Calculated formation energy, c-axis product of resistivity and mean free path, lattice parameter a and basal-plane Drude plasma energy for crystals of space group P3m1 that contain rhodium

I ran PBE calculations in VASP for 9 crystals of space group P3m1 that contain rhodium, and the table collects the resulting formation energy, c-axis product of resistivity and mean free path, lattice parameter a and basal-plane Drude plasma energy.

```
crystal  formation energy (eV/atom)  c-axis product of resistivity and mean free path (×10⁻¹⁶ Ω m²)  a (Å)  basal-plane Drude plasma energy (eV)
Co2NiRh                        0.05                                                            9.89   2.59                                   6.2
FeNi2Rh                        0.05                                                           13.66   2.61                                   5.6
CoRh                           0.07                                                           10.40   2.64                                   6.3
NiRhRu                         0.09                                                            5.77   2.66                                   7.2
Co2AgRh                        0.19                                                           15.62   2.68                                   6.3
NiRhRu2                        0.04                                                            6.10   2.70                                   6.5
NiPt2Rh                        0.04                                                            6.47   2.73                                   6.9
AlNiRh                        -0.37                                                           18.15   2.75                                   5.9
Al2NiRh                       -0.27                                                           19.05   2.81                                   5.5
```

Of all the entries, Al2NiRh comes out with the largest lattice parameter a (2.81 Å) and Co2NiRh with the smallest (2.59 Å). In most cases, a crystal whose formation energy is higher has a lattice parameter a that is smaller. An example that does not fit is Co2AgRh against Co2NiRh: 0.19 eV/atom against 0.05 eV/atom in formation energy, but 2.68 Å against 2.59 Å in lattice parameter a, so the lattice parameter a of Co2AgRh is larger.